Below, the effective electron mass, effective hole mass and minimum direct gap of 8 crystals of three elements are shown. These values were obtained from AM05 calculations in Quantum ESPRESSO. For the structures, an earlier relaxation with PBE was used.

| crystal | electron mass (mₑ) | hole mass (mₑ) | minimum direct gap (eV) |
|---|---|---|---|
| Ga4As3P (Cm) | 0.027 | 0.1 | 0.400 |
| Al3Ga2As5 (I-4m2) | 0.067 | 0.1 | 0.928 |
| Al4Sb3As (P-43m) | 0.170 | 0.2 | 0.844 |
| Lu2InN3 (Immm) | 0.360 | 0.6 | 1.504 |
| LuYO3 (P3m1) | 0.465 | 0.8 | 4.215 |
| ScBi3O6 (P-3m1) | 0.563 | 1.6 | 1.390 |
| YTaO4 (P2_1) | 1.556 | 1.8 | 3.351 |
| HgSO4 (F-43m) | 0.432 | 6.5 | 1.554 |

At the top of the range in effective electron mass stands YTaO4, with 1.556 mₑ. At the bottom stands Ga4As3P, with 0.027 mₑ. The effective electron mass and the effective hole mass tend to rise together. A larger effective electron mass is mostly found with a larger effective hole mass. ScBi3O6 is an exception. Its effective electron mass is larger than that of HgSO4 (0.563 mₑ against 0.432 mₑ). Yet its effective hole mass, 1.6 mₑ, is smaller than that of HgSO4, 6.5 mₑ.